We calculate the maximum atomic spin moment and lattice parameter a of 13 crystals of space group P-42_1m. We use PBE+U and run the calculations in VASP. The table below shows the results.

```
crystal     max. spin moment of an atom (μB)  a (Å)
Eu2Al2GeS7                               6.7   9.72
Na2V2CrO7                                3.6   8.81
Sr2FeSn2O7                               3.7   8.64
V2CoAg2O7                                2.7   8.54
Ca2CoSn2O7                               2.7   8.41
Sr2FeGe2O7                               3.7   8.37
FeSi2Pb2O7                               3.7   8.27
Sr2FeSi2O7                               3.7   8.21
Eu2MgSi2O7                               6.7   8.09
Zn2Cr2SiO7                               3.0   7.91
Gd2Si3N4O3                               6.8   7.69
Mg2CoSi2O7                               2.7   7.61
Sr2CrB2O7                                2.0   7.53
```

In this table the lattice parameter a and the maximum atomic spin moment show no clear relation. At the top of the lattice parameter a scale stands Eu2Al2GeS7, with 9.72 Å. At the bottom stands Sr2CrB2O7, with 7.53 Å.